Calculated mean nearest-neighbour distance, density, minimum optical phonon frequency and bulk modulus for crystals of space group Cm that contain sulfur

I calculated the mean nearest-neighbour distance, density, minimum optical phonon frequency and bulk modulus of 9 crystals of space group Cm that contain sulfur with MACE-MPA-0, using MACE, and the table lists the results.

| crystal | mean nearest-neighbour distance (Å) | density (g/cm³) | min. optical phonon at Γ (cm⁻¹) | bulk modulus (GPa) |
|---|---|---|---|---|
| ZnPb2Se2S | 2.5698 | 6.379 | 33.4 | 12 |
| Zr2Hf2SeS7 | 2.5644 | 4.828 | 43.0 | 37 |
| Cd4HgTe3S2 | 2.6696 | 5.644 | 19.4 | 38 |
| Mg2Cd6Se5S3 | 2.5877 | 4.502 | 29.9 | 43 |
| Cd6SeS5 | 2.5824 | 4.695 | 37.0 | 49 |
| Zn3HgSe2S2 | 2.4289 | 5.464 | 21.1 | 56 |
| MgZn2CdS4 | 2.4009 | 3.671 | 55.8 | 61 |
| CoNiSiS4 | 2.2325 | 3.988 | 88.1 | 71 |
| Al3InS6 | 2.3123 | 3.131 | 54.2 | 71 |

No crystal here exceeds the minimum optical phonon frequency of CoNiSiS4, which is 88.1 cm⁻¹, and none falls below that of Cd4HgTe3S2, which is 19.4 cm⁻¹. Where one crystal has a larger mean nearest-neighbour distance than another, its minimum optical phonon frequency is usually lower. The tendency does not hold for Cd6SeS5 and Zn3HgSe2S2: with 2.5824 Å the mean nearest-neighbour distance of Cd6SeS5 is larger than the 2.4289 Å of Zn3HgSe2S2, while the minimum optical phonon frequency of Cd6SeS5, 37.0 cm⁻¹, is higher than that of Zn3HgSe2S2, 21.1 cm⁻¹. Among the crystals that contain selenium, 5 in all, the minimum optical phonon frequency averages 32.9 cm⁻¹. The remaining crystals average 54.4 cm⁻¹.